For 12 crystals of space group R3c, we calculated elastic constant C12, elastic constant C13, density and elastic constant C33 with PET-OMat-S as implemented in UPET, and the results are collected below.

```
crystal,C12 (GPa),C13 (GPa),density (g/cm³),C33 (GPa)
K3NbSe4,8.87,8.7,3.2,24
GaInS3,65.59,35.7,4.5,103
ZnSiS3,78.00,43.5,3.6,127
AlGaS3,69.60,50.8,3.5,154
LiNbO3,59.31,64.8,4.4,209
TiInO3,94.15,87.7,5.8,128
MgSiO3,146.93,105.5,3.9,348
Zr3CN,114.07,108.4,6.6,319
TiAlO3,171.55,109.7,4.2,277
CoRuO3,140.06,147.7,6.6,228
TiIrO3,198.83,215.1,8.7,281
TiRuO3,260.11,218.8,6.3,310
```

There is a clear tendency in the table for a higher elastic constant C13 to come with a higher density. Look at MgSiO3 and GaInS3 to see that the rule is not strict: MgSiO3 has a higher elastic constant C13 (105.5 GPa against 35.7 GPa), but a lower density (3.9 g/cm³ against 4.5 g/cm³).

A further counterexample: TiAlO3 has a higher elastic constant C13 than TiInO3, 109.7 GPa compared with 87.7 GPa, and still its density (4.2 g/cm³) is lower than that of TiInO3 (5.8 g/cm³). The elastic constant C13 hardly separates Zr3CN (108.4 GPa) from TiAlO3 (109.7 GPa), while the density does: 6.6 g/cm³ for Zr3CN, 4.2 g/cm³ for TiAlO3. Taking the 4 crystals that contain titanium on their own gives a mean density of 6.2 g/cm³, against 4.5 g/cm³ for the others.